## Band gap and electron affinity of films that contain phosphorus from calculation

Calculations with PBE in Quantum ESPRESSO 7.5 supplied the band gap and electron affinity shown here for 20 films that contain phosphorus. Relaxation of the structures had been done with PBEsol ahead of these runs.

```
crystal,crystal structure,film,band gap (eV),electron affinity (eV)
Li3P(10-10),P6_3/mmc,14.6 Å,0.353,3.5
RuP2(010),Pnnm,11.7 Å,0.463,5.0
GeSnPCl(11-20),R3m,7.8 Å,0.477,4.2
Al3P2N(110),–,"12 Å, N at the surface",0.594,4.2
AgBiPI(11-20),R3m,8.1 Å,0.737,4.1
Ga3SbAsP(11-20),P3m1,8.1 Å,0.866,4.0
BP(10-10),wurtzite,5.5 Å,0.925,4.5
In2SbP(11-20),R3m,8.7 Å,0.939,3.9
InP(10-10),wurtzite,14.4 Å,0.969,4.2
AlP(110),zinc blende,9.7 Å,0.995,4.7
AlGaAsP(11-20),–,"8 Å, As at the surface",1.058,4.1
In5As2P3(100),I-4m2,8.4 Å,1.074,4.0
Al2InP3(010),Imm2,11.9 Å,1.112,4.4
Al3Ga2AsP4(010),Cm,7.8 Å,1.248,4.3
GaAlP2(11-20),–,"8 Å, P at the surface",1.295,4.3
In2AsP(11-20),P3m1,8.4 Å,1.325,3.9
Al4InP5(11-20),R3m,7.8 Å,1.368,4.3
GaP(10-10),–,"10 Å, P at the surface",1.391,3.8
Si2Ge2PN3O2(100),–,"10 Å, P at the surface",1.965,3.7
AlPO4(100),I-4,10.1 Å,3.958,4.4
```

Between electron affinity and band gap, the table shows no evident link. Among all entries, AlPO4(100) shows the largest band gap (3.958 eV) and Li3P(10-10) the smallest (0.353 eV).